## Crystals of space group Pm: effective electron mass, effective hole mass and minimum direct gap

This table holds effective electron mass, effective hole mass and minimum direct gap for 6 crystals of space group Pm. The calculations used PBEsol as implemented in VASP.

```
crystal,electron mass (mₑ),hole mass (mₑ),minimum direct gap (eV)
ScAlGa2N4,0.263,1.4,2.78
Al3BiO6,0.821,1.2,1.05
Ga3AlN4,0.209,0.6,2.38
Mg7HgTe8,0.151,0.4,1.34
Cd8Se7S,0.059,0.2,0.56
Zn7HgTe8,0.066,0.2,0.79
```

Crystals with a larger effective electron mass mostly have a larger effective hole mass as well. Not all crystals follow this. Al3BiO6 has a larger effective electron mass than ScAlGa2N4, 0.821 mₑ against 0.263 mₑ. Its effective hole mass, 1.2 mₑ, is still smaller than the 1.4 mₑ of ScAlGa2N4. Al3BiO6 has the largest effective electron mass, at 0.821 mₑ. Cd8Se7S has the smallest effective electron mass, at 0.059 mₑ.